## Calculated effective hole mass and ionisation energy of single layers

Calculated values of effective hole mass and ionisation energy are given below for 9 single layers. All calculations used PBE and were run in GPAW 26.7.0. Before these calculations, all structures had been relaxed using PBEsol.

```
crystal  hole mass (mₑ)  ionisation energy (eV)
As2Te3            0.323                    4.44
WTeSe             0.448                    4.78
MoTeSe            0.707                    4.98
HgSbSe3           0.275                    5.49
As2S3             0.644                    5.76
ScSbS3            0.477                    6.04
PdPtS4            0.941                    6.29
LiBiCl4           1.224                    7.16
NaBiCl4           2.769                    7.52
```

Of the crystals listed, NaBiCl4 has the largest effective hole mass (2.769 mₑ) and HgSbSe3 the smallest (0.275 mₑ). The data suggest that the ionisation energy is generally higher for crystals with a larger effective hole mass. This does not hold for every pair. WTeSe has the larger effective hole mass (0.448 mₑ against 0.275 mₑ for HgSbSe3), yet its ionisation energy is lower: 4.78 eV against 5.49 eV.